# Films that contain oxygen: surface energy, ionisation energy, band gap and mean nearest-neighbour distance

This table gives calculated values of the surface energy, ionisation energy, band gap and mean nearest-neighbour distance for 12 films that contain oxygen, obtained with PBEsol in the unnamed plane-wave code.

| crystal | crystal structure | film | surface energy (J/m²) | ionisation energy (eV) | band gap (eV) | mean nearest-neighbour distance (Å) |
|---|---|---|---|---|---|---|
| LaOF(0001) | R-3m | 13.4 Å | 0.90 | 5.636 | 4.012 | 2.434 |
| ZnCd2HgO4(11-20) | P3m1 | 8.7 Å | 0.54 | 5.716 | 0.598 | 2.039 |
| Sr2TaGaO6(100) | I4/m | 5.5 Å | 1.05 | 5.034 | 3.444 | 1.983 |
| ScZnInO4(11-20) | R3m | 6.8 Å | 1.10 | 5.484 | 1.863 | 1.971 |
| InCuO2(11-20) | P3m1 | 3.4 Å | 0.55 | 5.089 | 0.871 | 1.942 |
| HfTiO4(001) | C2/m | 7.2 Å | 1.51 | 6.200 | 2.874 | 1.916 |
| CaCu2O3(100) | Pmmn | 8.1 Å | 0.58 | 4.298 | 0.417 | 1.902 |
| CaMoO4(101) | I4_1/a | 14.2 Å | 0.59 | 6.185 | 3.526 | 1.869 |
| Ba2CuP2O8(001) | C2/m | 13.2 Å | 0.33 | 5.002 | 0.472 | 1.736 |
| SnSiO4(110) | C222_1 | 15.4 Å | 0.50 | 8.311 | 2.595 | 1.689 |
| Sr2MgB2O6(100) | C2/m | 7.9 Å | 0.97 | 4.458 | 3.397 | 1.652 |
| SiO2(0001) | P3_221 | 16.3 Å | 2.38 | 8.376 | 3.810 | 1.604 |

Knowing the mean nearest-neighbour distance of a crystal in this table does not allow a useful estimate of its ionisation energy. LaOF(0001) has the largest mean nearest-neighbour distance in the table (2.434 Å). The smallest mean nearest-neighbour distance is found for SiO2(0001) (1.604 Å). HfTiO4(001) and CaCu2O3(100) have nearly the same mean nearest-neighbour distance (1.916 Å and 1.902 Å) but clearly different ionisation energies (6.200 eV and 4.298 eV).